### Calculated Poisson's ratio, estimated Vickers hardness, Debye temperature and elastic constant C11 for crystals that contain antimony

The values in this table are Poisson's ratio, estimated Vickers hardness, Debye temperature and elastic constant C11 for 6 crystals that contain antimony, calculated in the unnamed plane-wave code at the r2SCAN+SOC level.

<table>
<tr><th>crystal</th><th>structure</th><th>Poisson's ratio</th><th>estimated Vickers hardness (GPa)</th><th>elastic Debye temperature (K)</th><th>C11 (GPa)</th></tr>
<tr><td>GaInSbAs</td><td>R3m</td><td>0.260</td><td>5</td><td>257.20</td><td>102.5</td></tr>
<tr><td>Ga7Sb3P4</td><td>R3</td><td>0.230</td><td>7</td><td>352.59</td><td>138.6</td></tr>
<tr><td>Ga7Sb3As4</td><td>R3</td><td>0.232</td><td>6</td><td>309.85</td><td>124.4</td></tr>
<tr><td>Al4SbAsP2</td><td>R3m</td><td>0.256</td><td>7</td><td>423.62</td><td>140.5</td></tr>
<tr><td>In4SbAsP2</td><td>R3m</td><td>0.289</td><td>4</td><td>251.82</td><td>99.2</td></tr>
<tr><td>Ga4SbAsP2</td><td>R3m</td><td>0.237</td><td>7</td><td>355.47</td><td>137.2</td></tr>
</table>

Of all the entries, In4SbAsP2 comes out with the highest Poisson's ratio (0.289) and Ga7Sb3P4 with the lowest (0.230). On the whole, the Poisson's ratio goes down as the estimated Vickers hardness goes up: where the estimated Vickers hardness is higher, the Poisson's ratio is usually lower. Al4SbAsP2 goes against this. Its estimated Vickers hardness is higher than that of Ga7Sb3As4 (7 GPa against 6 GPa), yet its Poisson's ratio is higher (0.256 against 0.232). The series Al4SbAsP2 0.256, Ga4SbAsP2 0.237, In4SbAsP2 0.289 changes one element down a group, but the Poisson's ratio neither rises nor falls all the way.